Table of mean nearest-neighbour distance, formation energy and lattice parameter b for crystals of space group P-1

Entries: 11 crystals of space group P-1. For each, mean nearest-neighbour distance, formation energy and lattice parameter b as calculated with HSE06 (unnamed code).

| crystal | mean nearest-neighbour distance (Å) | formation energy (eV/atom) | b (Å) |
|---|---|---|---|
| TiTa8NbMo2 | 2.746 | -0.07 | 5.44 |
| ZrHfPb4 | 3.071 | -0.04 | 6.11 |
| Na4Ag5P3 | 2.508 | -0.15 | 7.26 |
| TaVO5 | 1.776 | -2.57 | 5.43 |
| MgMnW2O8 | 1.870 | -2.31 | 5.74 |
| ZrTa8Nb | 2.842 | 0.06 | 5.53 |
| Nb2Cu3O8 | 1.895 | -1.81 | 5.45 |
| Al2AgAu | 2.626 | -0.23 | 6.57 |
| AlGa3As2P2 | 2.358 | -0.34 | 7.88 |
| ZrHfSi4 | 2.559 | -0.65 | 5.18 |
| Y2Sc4As3Te3 | 2.789 | -1.58 | 7.00 |

ZrTa8Nb has the highest formation energy in the table, 0.06 eV/atom. TaVO5 has the lowest, -2.57 eV/atom. Where the formation energy is higher, the mean nearest-neighbour distance is mostly larger too. Na4Ag5P3 and Y2Sc4As3Te3 go against the trend. Formation energy: -0.15 eV/atom and -1.58 eV/atom. Mean nearest-neighbour distance: 2.508 Å and 2.789 Å, so the mean nearest-neighbour distance of Na4Ag5P3 is smaller.